### Calculated density of states near the Fermi level, volume per atom and Fermi velocity of crystals that contain gold

The following values of density of states near the Fermi level, volume per atom and Fermi velocity for 9 crystals that contain gold are calculated, not measured. The calculations used PBEsol as implemented in VASP.

```
crystal,structure,DOS within 0.2 eV of the Fermi level (states/eV per atom),volume per atom (Å³),mean Fermi velocity (×10⁵ m/s)
AuSn,NiAs type,0.32,22.5,11.4
InAgAuSn,P3m1,0.33,22.1,10.6
CdAuSb,half-Heusler,0.29,23.5,9.2
AgAu2Pt,F-43m,0.32,16.4,9.1
InAu,P3m1,0.38,22.4,9.0
Cu2AuBi,F-43m,0.47,17.5,7.3
AuPt,WC type,0.51,16.0,7.2
NiAu,P4/nmm,1.06,13.7,2.7
AuF,rock salt,0.82,15.0,2.6
```

- The density of states near the Fermi level ranges from 0.29 states/eV per atom for CdAuSb to 1.06 states/eV per atom for NiAu.
- On the whole, the Fermi velocity tends to be lower where the density of states near the Fermi level is higher.
- AuSn does not follow this pattern: its density of states near the Fermi level is higher than that of CdAuSb (0.32 states/eV per atom against 0.29 states/eV per atom), yet its Fermi velocity is higher (11.4 ×10⁵ m/s against 9.2 ×10⁵ m/s).